**Summary of computed longitudinal speed of sound and lattice parameter a for crystals of space group P-4m2 that contain platinum**

We calculated the longitudinal speed of sound and lattice parameter a of 10 crystals of space group P-4m2 that contain platinum with EAM as implemented in LAMMPS, and the values are collected in the table.

| crystal | longitudinal speed of sound (km/s) | a (Å) |
|---|---|---|
| Fe2Co3Pt3 | 4.3 | 3.684 |
| Fe3Pd3Pt2 | 4.6 | 3.789 |
| Fe2Ni3Pt3 | 4.2 | 3.659 |
| TiFeNi3Pt3 | 4.4 | 3.826 |
| FeNi3Pt4 | 4.1 | 3.766 |
| FePd3Pt4 | 4.6 | 3.869 |
| Co3Ni3Pt2 | 4.6 | 3.599 |
| Ta5Pt2W | 4.1 | 5.201 |
| AlPtMo6 | 6.0 | 5.064 |
| FeCo3Pt4 | 4.3 | 3.783 |

No clear relation between the lattice parameter a and the longitudinal speed of sound was found in this table.